For 12 crystals of space group P3m1, the table gives shear modulus, elastic constant C33, minimum optical phonon frequency and density as calculated with PET-OMAD-S in UPET 0.3.1.

```
crystal     shear modulus (GPa)  C33 (GPa)  min. optical phonon at Γ (cm⁻¹)  density (g/cm³)
Ru3Mo2                     34.5     497.58                             23.9            11.63
Zr3Hf2VN6                 134.1     471.15                             68.0             9.60
Zr2NbCN2                  145.8     395.02                            137.1             7.53
HgCdSe2                    13.3      80.45                             23.7             6.87
Ge2SnPb                    18.6      84.24                             22.8             6.50
GeSn2Te2Se                 20.9      48.92                             43.6             6.42
Ga3In2AsN6                 45.1     250.91                             48.6             6.25
HfNb3Si2C6                 60.1     355.39                             36.5             6.20
Ga6PN5                     79.3     313.72                             61.3             5.72
AlGaInSb3                  23.2      93.71                             24.3             5.21
AlIn5As3P3                 29.4     114.28                             30.8             4.91
ZnSiAsP                    39.3     153.30                             73.3             4.08
```

As a rule, a higher shear modulus goes with a higher minimum optical phonon frequency in this table. Compare Ru3Mo2 with GeSn2Te2Se: Ru3Mo2 has the higher shear modulus, 34.5 GPa against 20.9 GPa, and still its minimum optical phonon frequency (23.9 cm⁻¹) is lower than that of GeSn2Te2Se (43.6 cm⁻¹). Likewise, HfNb3Si2C6 has a higher shear modulus than ZnSiAsP (60.1 GPa vs. 39.3 GPa), and still the minimum optical phonon frequency of HfNb3Si2C6, 36.5 cm⁻¹, is lower than that of ZnSiAsP, 73.3 cm⁻¹.